# A table of volume per atom, density and band gap for crystals that contain bromine

The table below lists the volume per atom, density and band gap of 10 crystals that contain bromine. All values were calculated with PBEsol in VASP.

| crystal | structure | volume per atom (Å³) | density (g/cm³) | band gap (eV) |
|---|---|---|---|---|
| BaBr2 | fluorite | 36.525 | 4.503 | 4.6 |
| RbKBrF | Pmmm | 26.588 | 3.489 | 4.4 |
| CsCaBr3 | cubic perovskite | 36.003 | 3.807 | 4.4 |
| Na3LiBr4 | P-43m | 31.996 | 2.566 | 4.2 |
| CsLiBr2 | P4/mmm | 37.752 | 3.295 | 3.2 |
| Cs2Pb2H3Br3 | Pmm2 | 33.771 | 4.538 | 0.9 |
| Ag3IBr2 | P-6m2 | 24.681 | 6.844 | 0.2 |
| YInAsBr3 | Pmmm | 30.151 | 4.758 | 0.0 |
| Ag4BrCl3 | P4/mmm | 19.161 | 6.692 | 0.0 |
| Cs2MgHfBr6 | P-3m1 | 31.877 | 4.939 | 0.0 |

As a rule, crystals with a larger band gap have a lower density, though the rule does not hold in every case. One exception is given by BaBr2 and Na3LiBr4, with values of band gap of 4.6 eV and 4.2 eV and values of density of 4.503 g/cm³ and 2.566 g/cm³. Here the crystal with the larger band gap, BaBr2, has the higher density.